# Crystals of space group C2/c: mean nearest-neighbour distance, density and band gap

The table lists mean nearest-neighbour distance, density and band gap for 16 crystals of space group C2/c, calculated with PBEsol in VASP 6.6.1.

```
crystal    mean nearest-neighbour distance (Å)  density (g/cm³)  band gap (eV)
Ba2TeO5                                   2.11             6.26           2.45
InAgO                                     2.16             6.98           0.00
VNiPt                                     2.58            13.33           0.00
CaSn2O5                                   2.01             5.30           1.61
Cu2PbO2                                   1.93             8.34           0.47
LiAgPtH2                                  1.81             9.72           0.00
SnSiO4                                    1.72             3.24           2.59
LaTaO4                                    1.99             7.85           3.98
FeCo3                                     2.43             9.12           0.00
SnSeO4                                    1.81             4.75           2.60
AlGa2N3                                   2.06             6.38           1.45
CuAg2O3                                   1.97             6.97           0.00
Hg2P3Cl                                   2.41             6.77           1.01
Ag2GeO2                                   2.00             7.08           1.15
CaZnSi2O6                                 1.74             3.85           4.09
SrCa2Te3                                  3.16             4.63           1.41
```

Of the crystals in the table, 4 contain silver. Their mean band gap is 0.29 eV, compared with 1.80 eV for the others. Crystals with a larger band gap mostly have a lower density. The tendency does not hold for LaTaO4 compared with SrCa2Te3. Although the band gap of LaTaO4 is larger (3.98 eV against 1.41 eV), its density, 7.85 g/cm³, is higher than the 4.63 g/cm³ of SrCa2Te3.